Calculated Debye temperature, elastic constant C44, volume per atom and formation energy of crystals that contain lutetium

Each of the 9 crystals that contain lutetium below appears with its Debye temperature, elastic constant C44, volume per atom and formation energy, computed with MACE-MPA-0+D3(BJ) in MACE 0.3.16.

| crystal | elastic Debye temperature (K) | C44 (GPa) | volume per atom (Å³) | formation energy (eV/atom) |
|---|---|---|---|---|
| Lu2O3 (R-3c) | 402.1 | 85 | 13.34 | -3.92 |
| Lu2AlGaO6 (P-6m2) | 473.7 | 130 | 11.55 | -3.29 |
| LuAl2CNO (R-3m) | 630.5 | 122 | 11.64 | -1.77 |
| LuYAl2O6 (P-3m1) | 558.5 | 143 | 11.51 | -3.51 |
| LuGaO3 (R32) | 436.8 | 70 | 11.61 | -2.92 |
| LuScAl2O6 (R3) | 609.8 | 103 | 9.92 | -3.53 |
| LuScO3 (R32) | 485.4 | 86 | 12.54 | -3.83 |
| LuYO3 (R32) | 422.9 | 73 | 13.98 | -3.83 |
| Lu2ScGaO6 (P-6m2) | 454.4 | 98 | 12.44 | -3.42 |

Crystals with a higher elastic constant C44 mostly have a higher Debye temperature as well. One case against the tendency: Lu2O3, with a higher elastic constant C44 than LuGaO3 (85 GPa against 70 GPa), has a Debye temperature of 402.1 K, which is lower than the 436.8 K of LuGaO3.

Lu2AlGaO6 and LuScAl2O6 also depart from the tendency. The elastic constant C44 of Lu2AlGaO6 is higher (130 GPa versus 103 GPa), but its Debye temperature of 473.7 K is lower than the 609.8 K of LuScAl2O6. At 143 GPa, the elastic constant C44 of LuYAl2O6 is the highest in the table, while LuGaO3 has the lowest, 70 GPa.